**Computed maximum gap near the Fermi level and maximum shift of a host atom for point defects in crystals that contain zirconium**

Calculated with PBEsol in Quantum ESPRESSO 7.5, the maximum gap near the Fermi level and maximum shift of a host atom of 13 point defects in crystals that contain zirconium are summarized in the following table.

| crystal | crystal structure | defect | max. gap near the Fermi level (eV) | max. shift of a host atom (Å) |
|---|---|---|---|---|
| Zr3Se2S4 | – | Se vacancy, sheet, cell of 26 atoms | 1.0 | 0.326 |
| ZrSeF2 | P4/mmm | Zr vacancy, cell of 31 atoms | 1.1 | 1.159 |
| ZrPbS2F2 | – | Zr-on-Pb antisite, sheet, cell of 24 atoms | 1.5 | 0.132 |
| ZrTiPb2O6 | P4mm | Pb vacancy (site 2 of 2), cell of 29 atoms | 1.6 | 0.375 |
| ZrCdN2 | R-3m | Cd vacancy, cell of 27 atoms | 1.8 | 0.088 |
| ZrHfO4 | P-4m2 | Hf interstitial, cell of 25 atoms | 2.0 | 2.427 |
| Zr3TiO8 | I-42m | Zr interstitial, cell of 25 atoms | 2.1 | 0.252 |
| ZrHf3O8 | P-4m2 | Zr interstitial, cell of 49 atoms | 2.3 | 0.191 |
| ZrHf2TiO8 | C2/m | O vacancy (next to 1 Hf, 1 Ti and 1 Zr), cell of 35 atoms | 2.5 | 0.138 |
| Zr2HfTiO8 | Pm | O vacancy (site 6 of 8), cell of 23 atoms | 2.5 | 0.123 |
| Ba3Zr2O7 | I4/mmm | O vacancy (site 2 of 3), cell of 23 atoms | 2.5 | 0.054 |
| ZrO2 | P2_1/c | O vacancy (3-fold site), cell of 23 atoms | 2.9 | 0.082 |
| Zr3HfO8 | P-42m | Hf-on-Zr antisite (site 2 of 2), cell of 24 atoms | 4.2 | 0.010 |

A larger maximum shift of a host atom mostly goes together with a smaller maximum gap near the Fermi level. Exceptions do occur. The Hf interstitial in ZrHfO4 has a larger maximum shift of a host atom than the Se vacancy in Zr3Se2S4 (2.427 Å against 0.326 Å), yet its maximum gap near the Fermi level is larger (2.0 eV against 1.0 eV). Of all entries, the Hf interstitial in ZrHfO4 has the largest maximum shift of a host atom (2.427 Å) and the Hf-on-Zr antisite in Zr3HfO8 the smallest (0.010 Å).